Listed here are 8 crystals of three elements together with their band gap, mean nearest-neighbour distance and effective electron mass. The values were computed with r2SCAN in the unnamed code.

```
crystal   structure  band gap (eV)  mean nearest-neighbour distance (Å)  electron mass (mₑ)
Y4S3O3         P2/m          1.169                                2.411                 0.5
Si4GeC5        P3m1          1.808                                1.894                 0.4
Zn2CdTe3       P3m1          1.342                                2.675                 0.1
In4AsP3        Amm2          0.736                                2.568                 0.1
Mg3ZnSe4       Cmmm          0.924                                2.700                 0.2
BiPO4          Cmcm          4.369                                1.681                 0.6
Ba3SeS2       P-3m1          2.452                                3.238                 0.4
Hf3Si3N8        P-6          2.783                                1.825                 0.4
```

In general, the band gap is larger where the effective electron mass is larger. Y4S3O3 and Si4GeC5 do not follow the tendency. The effective electron mass is 0.5 mₑ for Y4S3O3 and 0.4 mₑ for Si4GeC5, so larger for Y4S3O3, while the band gap of Y4S3O3 (1.169 eV) is smaller than that of Si4GeC5 (1.808 eV).